Calculations with r2SCAN in VASP were carried out for 8 crystals that contain sodium. The resulting mean nearest-neighbour distance, formation energy and density are summarized in the table. It should be kept in mind that the mean atomic mass follows from the formula and is not a calculated result.

<table>
<tr><th>crystal</th><th>mean atomic mass (u)</th><th>mean nearest-neighbour distance (Å)</th><th>formation energy (eV/atom)</th><th>density (g/cm³)</th></tr>
<tr><td>BaNaVF6 (P312)</td><td>36</td><td>2.0563</td><td>-3.564</td><td>3.7</td></tr>
<tr><td>NaBiF6 (Fm-3m)</td><td>43</td><td>2.0371</td><td>-2.324</td><td>3.7</td></tr>
<tr><td>Na3LiBr4 (P-43m)</td><td>49</td><td>2.6530</td><td>-1.811</td><td>2.6</td></tr>
<tr><td>NaInO (P4_222)</td><td>51</td><td>2.1868</td><td>-0.863</td><td>4.0</td></tr>
<tr><td>NaBiF4 (R-3m)</td><td>51</td><td>2.3383</td><td>-2.712</td><td>5.7</td></tr>
<tr><td>NaSiPb (P6_3/mmc)</td><td>86</td><td>2.9993</td><td>0.145</td><td>6.1</td></tr>
<tr><td>NaPb (P4/mmm)</td><td>115</td><td>3.3353</td><td>-0.227</td><td>6.9</td></tr>
<tr><td>Na2Pb7 (P-3m1)</td><td>166</td><td>3.3405</td><td>-0.064</td><td>8.2</td></tr>
</table>

Values of the density range from 2.6 g/cm³ for Na3LiBr4 to 8.2 g/cm³ for Na2Pb7. A broad positive relation between mean atomic mass and density is seen: the crystals with a higher mean atomic mass mostly show a higher density. An exception to this tendency is provided by Na3LiBr4 and BaNaVF6: Na3LiBr4 has the higher mean atomic mass of the two (49 u against 36 u), yet its density (2.6 g/cm³) is lower than that of BaNaVF6 (3.7 g/cm³). Despite heavier atoms, Na3LiBr4 is the less dense of the two. The reason is the volume per atom, which is 31.9 Å³ for Na3LiBr4 and only 16.3 Å³ for BaNaVF6.